### Films that contain silicon: work function and surface energy

We compute the work function and surface energy of 12 films that contain silicon with PBE, using VASP 6.6.1, and collect the results in the table.

\begin{tabular}{lrrrr}
\hline
crystal & crystal structure & film & work function (eV) & surface energy (J/m²) \\
\hline
TiNbSi2(010) & Immm & 4.5 Å & 3.649 & 1.15 \\
WSiGe(110) & I4mm & 7.0 Å & 4.362 & 1.90 \\
WMo3Si8(010) & Immm & 11.8 Å & 4.468 & 2.35 \\
Fe3Si(110) & Fm-3m & 4.0 Å & 4.643 & 2.20 \\
SiC(11-20) & R-3m & 7.7 Å & 4.825 & 2.43 \\
MoSi3C4(11-20) & P3m1 & 7.8 Å & 4.783 & 2.25 \\
NbW2Si6(100) & C2/m & 8.0 Å & 4.334 & 2.17 \\
MoSiGe(010) & P2\_1/m & 5.1 Å & 4.569 & 1.91 \\
TiSi2(010) & Fddd & 8.3 Å & 4.506 & 1.86 \\
W2MoSi5Ge(010) & Cm & 4.6 Å & 4.632 & 2.02 \\
TiPtSi2(100) & Pmn2\_1 & 5.4 Å & 4.431 & 1.69 \\
BaSi2(11-20) & CdI2 type & 4.1 Å & 3.215 & 0.58 \\
\hline
\end{tabular}

Where the work function is larger, the surface energy is usually higher too. TiSi2(010) and NbW2Si6(100) run against this tendency: TiSi2(010) has the larger work function of the two (4.506 eV against 4.334 eV), yet its surface energy, 1.86 J/m², is lower than that of NbW2Si6(100), 2.17 J/m². The tendency also fails for W2MoSi5Ge(010) and WMo3Si8(010). Here W2MoSi5Ge(010) reaches 4.632 eV in work function against 4.468 eV for WMo3Si8(010), so its work function is larger, yet its surface energy is lower, with 2.02 J/m² against 2.35 J/m². SiC(11-20) shows the largest work function in the table (4.825 eV), while BaSi2(11-20) shows the smallest (3.215 eV).